I ran rev-vdW-DF2 calculations in VASP for 12 point defects in crystals that contain magnesium, and the table collects their gap between filled and empty levels and outward shift of the neighbours.

| crystal | crystal structure | defect | gap between filled and empty levels (eV) | mean outward shift of neighbours (Å) |
|---|---|---|---|---|
| MgSnTeS | R3m | S-on-Te antisite, cell of 28 atoms | 0.33 | -0.116 |
| MgIn2Se4 | R-3m | Se vacancy (3-fold site), cell of 27 atoms | 0.37 | -0.025 |
| Mg2H2O3 | P-3m1 | H vacancy, cell of 27 atoms | 0.00 | 0.076 |
| MgCl2 | CdI2 type | Mg vacancy, cell of 26 atoms | 0.00 | 0.065 |
| MgPb3O4 | P4mm | Pb vacancy (site 1 of 3), cell of 31 atoms | 0.00 | 0.190 |
| MgSn3O4 | Pmm2 | Sn vacancy (site 1 of 2), cell of 31 atoms | 0.00 | 0.113 |
| Mg3ICl5 | P31m | Mg-on-Cl antisite (site 1 of 2), cell of 27 atoms | 0.42 | -0.403 |
| Mg3H4O5 | P-3m1 | H vacancy (site 1 of 2), cell of 47 atoms | 0.00 | 0.068 |
| MgSnO2 | Pm | O vacancy (site 4 of 6), cell of 23 atoms | 0.23 | -0.047 |
| Mg2CdSnO4 | Pm | O vacancy (next to 2 Cd, 1 Mg and 1 Sn), cell of 31 atoms | 0.74 | -0.094 |
| MgPbO2 | P4mm | Mg vacancy (site 3 of 3), cell of 23 atoms | 0.00 | 0.025 |
| MgO | rock salt | O vacancy, cell of 31 atoms | 3.19 | 0.010 |

Sorting by gap between filled and empty levels puts the crystals roughly, but not exactly, in order of falling outward shift of the neighbours. The O vacancy in MgO does not fit the trend. Compared with the S-on-Te antisite in MgSnTeS, its gap between filled and empty levels is larger (3.19 eV against 0.33 eV), while its outward shift of the neighbours is larger (0.010 Å against -0.116 Å). Of all entries, the Pb vacancy in MgPb3O4 has the largest outward shift of the neighbours, at 0.190 Å, and the Mg-on-Cl antisite in Mg3ICl5 has the smallest, at -0.403 Å.